Here we consider 6 crystals of space group Pmna and report their lattice parameter a and density, which were calculated at the r2SCAN level with VASP. The mean atomic mass listed in the table follows from the formula alone and was not computed.

| crystal | a (Å) | density (g/cm³) | mean atomic mass (u) |
|---|---|---|---|
| SiGe | 3.925 | 3.9 | 50 |
| SrGaSi | 4.467 | 4.3 | 62 |
| GeSn | 4.316 | 5.5 | 96 |
| InSb | 5.812 | 7.0 | 118 |
| SnSb | 5.887 | 7.0 | 120 |
| TaPb2BiO6 | 5.882 | 9.9 | 90 |

On the whole, the density is higher where the lattice parameter a is larger, although the trend is not strict. An example of an exception is provided by SrGaSi and GeSn. The lattice parameter a is larger for SrGaSi (4.467 Å) than for GeSn (4.316 Å), but the density is lower for SrGaSi, at 4.3 g/cm³ against 5.5 g/cm³. The lattice parameter a ranges from 3.925 Å for SiGe to 5.887 Å for SnSb. With lattice parameters a of 5.812 Å and 5.882 Å, InSb and TaPb2BiO6 are almost alike in this respect, but their densities, 7.0 g/cm³ and 9.9 g/cm³, are clearly apart.